# Computed band gaps of crystals of space group I-4

For 17 crystals of space group I-4, the band gaps given here were obtained from calculations with LDA, performed in SIESTA 5.4.2. The calculations rest on crystal structures obtained beforehand by relaxation with PBE. Unlike the other quantities, the mean atomic mass is determined by the formula alone and was not calculated.

```
crystal     mean atomic mass (u)  band gap (eV)
ZnCdSn2Sb4                112.78           0.00
Zr2HfNbO8                  48.49           0.00
AlGaAu2S4                  77.36           0.37
Al5AsP4                    33.37           1.45
ScGaIn2N4                  50.04           1.57
Al2GaInN4                  36.82           2.09
SrCaTiSnO6                 39.03           2.74
YMg4NbO8                   29.07           2.98
HfSi5N8                    30.78           3.21
ScTaGe2O8                  41.60           3.22
Si5GeN8                    23.22           3.34
ScTaSi2O8                  34.17           3.37
ScZr2TaO8                  44.70           3.51
ScHf2TaO8                  59.24           3.55
ZrHfGe2O8                  45.25           3.70
ZrHfSiGeO8                 41.54           3.86
ZrHfSi2O8                  37.82           4.10
```

The 3 crystals that contain aluminium have a mean band gap of 1.30 eV, while the remaining crystals have a mean of 2.80 eV. Within this table, the band gap and the mean atomic mass show no clear relation to each other. Band gaps calculated with LDA are generally smaller than measured values.